**Surface energy and mean nearest-neighbour distance, films that contain oxygen**

For 12 films that contain oxygen, surface energy and mean nearest-neighbour distance as calculated with SevenNet-l3i5 using SevenNet.

\begin{tabular}{lrrrr}
\hline
crystal & crystal structure & film & surface energy (J/m²) & mean nearest-neighbour distance (Å) \\
\hline
TiO2(010) & Pbca & 13.9 Å & 0.80 & 1.871 \\
Ba2CuO3(010) & Immm & 6.2 Å & 0.73 & 2.182 \\
PbO2(110) & rutile & 14.1 Å & 0.68 & 2.170 \\
SiGeO4(100) & Pmn2\_1 & 8.3 Å & 1.95 & 1.768 \\
Ga2O3(001) & C2/m & 22.6 Å & 0.99 & 1.876 \\
Cs2O(11-20) & R-3m & 8.3 Å & 0.20 & 2.646 \\
Ir3RuO8(100) & Cmmm & 9.5 Å & 1.23 & 1.954 \\
LiGaO2(001) & P4\_12\_12 & 9.6 Å & 1.28 & 1.853 \\
La2CoCuO6(11-20) & R-3 & 8.2 Å & 0.53 & 1.964 \\
ScAlO3(11-20) & R-3 & 10.0 Å & 1.38 & 1.910 \\
ZnO(10-10) & wurtzite & 5.7 Å & 0.79 & 1.903 \\
Al2O3(10-11) & R-3c & 4.0 Å & 1.88 & 1.737 \\
\hline
\end{tabular}

Of all entries, Cs2O(11-20) has the largest mean nearest-neighbour distance and Al2O3(10-11) the smallest mean nearest-neighbour distance, with 2.646 Å and 1.737 Å. On the whole, the larger the mean nearest-neighbour distance, the lower the surface energy. An exception is ScAlO3(11-20): its mean nearest-neighbour distance is larger than that of TiO2(010) (1.910 Å against 1.871 Å), yet its surface energy is higher (1.38 J/m² against 0.80 J/m²). Likewise, Ba2CuO3(010) has a larger mean nearest-neighbour distance than La2CoCuO6(11-20) (2.182 Å against 1.964 Å) but a higher surface energy (0.73 J/m² against 0.53 J/m²).